## Calculated minimum direct gaps of crystals that contain tungsten

This table reports calculated minimum direct gaps for 11 crystals that contain tungsten. The calculations were made with rev-vdW-DF2 in VASP. The structures used here had previously been relaxed with PBE+D3(BJ). The mean atomic mass in the table is not a result of the calculations but follows from the chemical formula.

```
crystal,minimum direct gap (eV),mean atomic mass (u)
W2Te3Se (P-3m1),0.7,138
WMoTeSe3 (Pmn2_1),0.9,107
W4Se5S3 (P3m1),1.3,102
WSeS (P-6m2),1.0,98
WSeS (R3m),1.8,98
W2SeS3 (Pmc2_1),1.3,90
W4SeS7 (P3m1),1.4,87
WMoSe2S2 (Pm),1.2,84
WS2 (R3m),1.9,83
WS2 (P6_3/mmc),1.8,83
W3MoS8 (P-6m2),1.5,75
```

A higher mean atomic mass usually goes with a smaller minimum direct gap in this table. The tendency does not hold for WSeS (R3m) and WMoSe2S2. The mean atomic mass is 98 u for WSeS (R3m) and 84 u for WMoSe2S2, so it is higher for WSeS (R3m), whereas the minimum direct gap of WSeS (R3m) (1.8 eV) is larger than that of WMoSe2S2 (1.2 eV). A similar mean atomic mass need not mean a similar minimum direct gap. WMoSe2S2 and WS2 (R3m) have mean atomic masses of 84 u and 83 u, but minimum direct gaps of 1.2 eV and 1.9 eV. The mean minimum direct gap is 1.2 eV for the 8 crystals that contain selenium and 1.7 eV for the others.